# Calculated mean nearest-neighbour distance, band gap and formation energy of crystals that contain cadmium

Below are 13 crystals that contain cadmium with their mean nearest-neighbour distance, band gap and formation energy. All values come from r2SCAN calculations run in VASP.

| crystal | structure | mean nearest-neighbour distance (Å) | band gap (eV) | formation energy (eV/atom) |
|---|---|---|---|---|
| CdSiO3 | R-3c | 1.90 | 3.27 | -2.126 |
| Be4CdSe2S3 | R3m | 2.19 | 2.54 | -0.940 |
| CsCdHCO3 | P-6m2 | 1.76 | 1.19 | -1.202 |
| Cd3Se2S | R3 | 2.59 | 1.19 | -0.763 |
| ZnCd3TeSe2S | Cm | 2.51 | 1.05 | -0.708 |
| Zn3Cd3Te5Se | P3m1 | 2.68 | 0.75 | -0.557 |
| Li2MgCd | P6_3/mmc | 2.77 | 0.00 | -0.085 |
| Th2LaCd3Ir3 | Amm2 | 2.88 | 0.00 | -0.666 |
| Lu2YCd3 | P-3m1 | 3.15 | 0.00 | -0.370 |
| LaCeCd3Pb3 | P-4m2 | 3.35 | 0.00 | -0.422 |
| Cd4TeSeS2 | Pmmm | 2.80 | 0.00 | -0.557 |
| ZnCd3O4 | Pm-3m | 2.32 | 0.00 | -1.257 |
| MgCd | Amm2 | 3.04 | 0.00 | -0.080 |

The mean nearest-neighbour distance mostly follows the formation energy. A crystal whose formation energy is higher usually also has a larger mean nearest-neighbour distance. Li2MgCd goes against this tendency. Its formation energy is higher than that of Th2LaCd3Ir3 (-0.085 eV/atom against -0.666 eV/atom), yet its mean nearest-neighbour distance is smaller (2.77 Å against 2.88 Å). A further case is MgCd against LaCeCd3Pb3: formation energy of -0.080 eV/atom for MgCd and -0.422 eV/atom for LaCeCd3Pb3, so MgCd has the higher formation energy, whereas the mean nearest-neighbour distance of MgCd is smaller (3.04 Å against 3.35 Å).